## Crystals of four elements: transverse speed of sound and bulk modulus

Calculations with MACE-MPA-0 in MACE provide the transverse speed of sound and bulk modulus of the 10 crystals of four elements shown in the table below.

| crystal | structure | transverse speed of sound (km/s) | bulk modulus (GPa) |
|---|---|---|---|
| VMnAlB2 | C2/m | 5.1 | 219.8 |
| ZrHfV2S8 | P1 | 2.5 | 88.4 |
| Ti2NiIrSi2 | Pmn2_1 | 3.2 | 179.1 |
| Ba2TiRuO6 | Fm-3m | 3.6 | 167.9 |
| TaW2Mo3C6 | P3m1 | 3.7 | 400.1 |
| Ta3WSi4Ge4 | Cm | 3.3 | 175.4 |
| RbMgHBr2 | Pmmm | 2.2 | 24.9 |
| In3AsPN | Pm | 2.2 | 72.0 |
| MnCoRhGe | F-43m | 2.4 | 204.4 |
| MgMoPb2O6 | Fm-3m | 2.7 | 131.7 |

TaW2Mo3C6 stands at the upper end of the range, with a bulk modulus of 400.1 GPa, and RbMgHBr2 at the lower end, with 24.9 GPa. Crystals with a higher bulk modulus tend, on the whole, to have a higher transverse speed of sound as well. MnCoRhGe departs from this trend. Its bulk modulus is higher than that of Ba2TiRuO6 (204.4 GPa against 167.9 GPa), yet its transverse speed of sound is lower (2.4 km/s against 3.6 km/s).

It should be borne in mind that such calculations cannot show whether every one of these crystals can be synthesised. Some are known only on paper.